Here you will find 11 crystals of four elements with their elastic constant C44, Young's modulus, elastic constant C33 and elastic constant C12, each value calculated using MACE-MPA-0 as implemented in MACE.

```
crystal              C44 (GPa)  Young's modulus (GPa)  C33 (GPa)  C12 (GPa)
YSc2Al2N5 (R-3m)           121                    307      446.4      133.6
ZrTi3CrN5 (I4mm)            93                    318      445.6      197.4
TaNb2VN4 (R-3m)            100                    186      361.1      197.1
NbAlCoCu (P4mm)             97                    195      286.0      115.2
Sc2AgAuO4 (P-6m2)           14                     97      282.9       64.2
HfWSnC (R3m)                57                    167      254.7      120.9
Lu2MgHfO6 (R3)              76                    190      191.2      124.7
CoCu2Pd3Sn6 (P-3m1)         44                     75      148.6       84.1
CaNbNO2 (P4mm)              49                    120      100.1       59.2
AlGa4InSb6 (P3m1)           21                     62       97.0       34.6
InAu2Sn2Sb (P-4m2)           2                     22       91.8       63.9
```

By and large, the elastic constant C44 and the Young's modulus rise together here: where the elastic constant C44 is higher, the Young's modulus is usually higher too. TaNb2VN4 runs against this trend. Its elastic constant C44 is higher than that of ZrTi3CrN5 (100 GPa against 93 GPa), yet its Young's modulus is lower (186 GPa against 318 GPa). The Young's modulus spans a range from 22 GPa for InAu2Sn2Sb up to 318 GPa for ZrTi3CrN5, which mark the lowest and highest values in the set.